### Effective electron mass, density and mean nearest-neighbour distance in a set of crystals that contain silicon

For 11 crystals that contain silicon, I calculated effective electron mass, density and mean nearest-neighbour distance with PBE in CP2K, and the table collects them. The column for mean atomic mass doesn't depend on the calculations at all, only on the formula. Measured volumes are usually a little smaller than those from PBE, so the calculated densities are slightly low.

```
crystal     structure  electron mass (mₑ)  mean atomic mass (u)  density (g/cm³)  mean nearest-neighbour distance (Å)
Mg4SiSnO8        C2/m               0.322                  26.6              4.0                               1.9224
HfSiGe2O8          Pm               0.313                  40.0              6.6                               1.8906
SiGeSn2O8        C2/m               0.196                  38.8              6.0                               1.8855
Si2GeSnO8          Pm               0.287                  31.3              5.4                               1.8534
ZrSi2GeO8        Imm2               0.353                  29.0              4.9                               1.8208
Si2Ge3SnN8         Pm               0.296                  36.1              4.7                               1.8159
TiSiO4         I4_1md               2.010                  23.3              4.1                               1.8029
Ti2Si2SN4O         Cm               2.408                  25.6              3.2                               1.7965
Si4GeSnN8          Pm               0.420                  29.7              4.1                               1.7809
SiPbO4            I-4               0.920                  49.9              4.3                               1.7245
ZrSiO4           Amm2               0.668                  30.6              2.1                               1.7132
```

Of all entries, Mg4SiSnO8 shows the largest mean nearest-neighbour distance, 1.9224 Å, and ZrSiO4 the smallest, 1.7132 Å. In general, a larger mean nearest-neighbour distance goes with a smaller effective electron mass in this table. Against the tendency, Mg4SiSnO8 and Si2GeSnO8 stand the other way round in effective electron mass: Mg4SiSnO8 has the larger mean nearest-neighbour distance (1.9224 Å vs. 1.8534 Å), but an effective electron mass of 0.322 mₑ, which is larger than 0.287 mₑ.